### Band gap, electron affinity and ionisation energy across films that contain zinc

Logged here are 8 films that contain zinc with their band gap, electron affinity and ionisation energy, computed at the LDA level using SIESTA 5.4.2. The geometries used here come from an earlier relaxation with PBEsol.

| crystal | crystal structure | film | band gap (eV) | electron affinity (eV) | ionisation energy (eV) |
|---|---|---|---|---|---|
| Mg5ZnO6(010) | Cmmm | 19.0 Å | 2.681 | 1.8 | 4.52 |
| Zn3SeS2(11-20) | R3m | 3.9 Å | 3.412 | 2.8 | 6.25 |
| MgZn2S3(11-20) | P3m1 | 5.8 Å | 2.825 | 3.2 | 6.05 |
| MgZnO2(001) | I4_1/amd | 4.3 Å | 1.524 | 3.4 | 4.95 |
| ScZnGaO4(11-20) | R3m | 8.2 Å | 2.642 | 3.5 | 6.14 |
| ZnCdSeS(11-20) | P3m1 | 8.0 Å | 2.006 | 4.0 | 6.00 |
| Mg3Zn2O5(100) | C2/m | 4.3 Å | 0.206 | 4.1 | 4.27 |
| ZnGeN2(100) | Pna2_1 | 5.4 Å | 1.608 | 4.2 | 5.84 |

The band gap is largest for Zn3SeS2(11-20) (3.412 eV) and smallest for Mg3Zn2O5(100) (0.206 eV). There is a general tendency in the table for a larger electron affinity to go with a smaller band gap, although it does not hold for every pair. Compare ZnCdSeS(11-20) and MgZnO2(001). Although ZnCdSeS(11-20) has the larger electron affinity (4.0 eV, with 3.4 eV for MgZnO2(001)), its band gap is larger, at 2.006 eV against 1.524 eV. Of the crystals listed, 3 contain sulfur. Their mean band gap is 2.748 eV, whilst the others come to 1.732 eV.